Computed band gaps for crystals that contain zinc

Using HSE06@PBE in GPAW, we calculated the band gaps of 17 crystals that contain zinc, and the results are collected in the table below. Each structure had first been relaxed with PBE, a separate method from that used for the calculations themselves. The mean atomic mass in the table is not a calculated result, but follows directly from each formula.

```
crystal     structure  mean atomic mass (u)  band gap (eV)
SrLaNbZnO6      F-43m                  48.1          5.336
Mg2Zn2TeS3       Pmm2                  50.4          1.844
MgZnO2          P-4m2                  30.4          3.598
MgZn2SeS2       I-4m2                  49.7          2.944
Zn3BeTe4           Cm                  89.4          2.417
Zn7HgS8            Pm                  57.2          2.419
MgZn5Se3S3       P3m1                  57.0          2.441
Zn8Te3SeS4       P3m1                  69.6          1.276
MgZn3Cd2O6         Cm                  45.1          2.094
Ta2Zn2O7        Fd-3m                  55.0          3.199
Zn4TeSe2S       I-42m                  72.4          2.131
Mg3Zn5O8         Imm2                  33.0          3.320
MgZn2O3          Imm2                  33.8          3.143
ZnCd3Se4         P3m1                  89.8          1.354
Zn3Te2S            Cm                  80.6          1.370
MgZnSi2O6      Pmc2_1                  24.2          6.367
MgZn5O6            R3                  37.3          2.870
```

On the whole, crystals with a larger band gap have a lower mean atomic mass, though the rule is not strict. The comparison of MgZn5Se3S3 with MgZn3Cd2O6 goes against the trend. With 2.441 eV to 2.094 eV, MgZn5Se3S3 has the larger band gap, but with 57.0 u to 45.1 u, its mean atomic mass is the higher of the two. The 8 crystals that contain oxygen have a mean band gap of 3.741 eV, against 2.022 eV for the rest.